Table of maximum shift of a host atom, defect formation energy and outward shift of the neighbours for chromium vacancies

Each row is one of 10 chromium vacancies. The columns give the maximum shift of a host atom, defect formation energy and outward shift of the neighbours. These are calculated values, obtained with PBEsol in GPAW.

| crystal | crystal structure | defect | max. shift of a host atom (Å) | defect formation energy (eV) | mean outward shift of neighbours (Å) |
|---|---|---|---|---|---|
| CrB2 | P6/mmm | Cr vacancy, cell of 23 atoms | 0.0 | 0.0 | 0.0 |
| Cr2MoSi6 | C222 | Cr vacancy, cell of 35 atoms | 0.1 | 2.9 | 0.0 |
| Cr2S3 | R-3 | Cr vacancy (site 3 of 3), cell of 29 atoms | 0.1 | 3.0 | 0.0 |
| TiCrC2 | R-3m | Cr vacancy, cell of 27 atoms | 0.1 | 5.0 | 0.0 |
| LiCrS2 | C2/m | Cr vacancy, cell of 31 atoms | 0.2 | 3.7 | 0.0 |
| CrMoC2 | P6_3/mmc | Cr vacancy, cell of 31 atoms | 0.1 | 6.0 | 0.1 |
| Cr3AlCl4O4 | – | Cr vacancy (6-fold site), sheet, cell of 23 atoms | 0.2 | 3.7 | 0.1 |
| CrSiTe3 | – | Cr vacancy, sheet, cell of 29 atoms | 0.1 | 1.9 | 0.1 |
| CrGeTe3 | – | Cr vacancy, sheet, cell of 29 atoms | 0.2 | 1.9 | 0.1 |
| CaCrF4 | I4/mcm | Cr vacancy, cell of 23 atoms | 0.9 | 0.6 | 0.3 |

Among these crystals, the defect formation energy of the Cr vacancy in CrMoC2 is highest, at 6.0 eV. The defect formation energy of the Cr vacancy in CrB2 is lowest, at 0.0 eV. Knowing the outward shift of the neighbours of a crystal here does not help predict its defect formation energy.

Each defect is neutral. The reference for added or removed atoms is the pure element.